Maximum zone-centre phonon frequency without LO shift, density, band gap and effective hole mass in crystals of three elements, calculated values

The table lists maximum zone-centre phonon frequency without LO shift, density, band gap and effective hole mass for 11 crystals of three elements. All values were calculated with PBEsol in VASP.

```
crystal       structure  max. phonon at Γ, no LO shift (cm⁻¹)  density (g/cm³)  band gap (eV)  hole mass (mₑ)
Na2Cd3Te4         P-43m                                 227.7              4.9            0.9            0.25
Si2SnN4          P2_1/m                                1009.7              4.4            2.2            1.29
Cd4Te3Se          P-4m2                                 170.7              5.8            0.5            0.14
LaTlS2             R-3m                                 237.6              6.0            1.8            0.39
Hf3SnO8            Amm2                                 693.2              9.9            3.0            1.45
Na4HgAs2           R-3m                                 232.7              3.8            0.5            0.58
Sc2Si2O7          Fd-3m                                 858.1              4.3            3.8            1.37
LiMgAs     half-Heusler                                 321.3              3.0            1.3            0.28
ZrSiSe4        I4_1/amd                                 459.5              4.9            0.7            0.84
Ge3SnO8            Cmmm                                 803.1              6.4            1.1            1.34
Al3In2P5           Imm2                                 437.0              3.5            1.5            0.29
```

Hf3SnO8 has the largest effective hole mass in the table, 1.45 mₑ. Cd4Te3Se has the smallest effective hole mass, 0.14 mₑ. Maximum zone-centre phonon frequency without LO shift and effective hole mass tend to rise together. Where the maximum zone-centre phonon frequency without LO shift is higher, the effective hole mass is mostly larger. Compare Si2SnN4 with Hf3SnO8. Si2SnN4 has the higher maximum zone-centre phonon frequency without LO shift (1009.7 cm⁻¹ against 693.2 cm⁻¹), but its effective hole mass is smaller (1.29 mₑ against 1.45 mₑ). Crystals that contain oxygen number 3. On average their effective hole mass is 1.39 mₑ. For the remaining crystals it is 0.51 mₑ.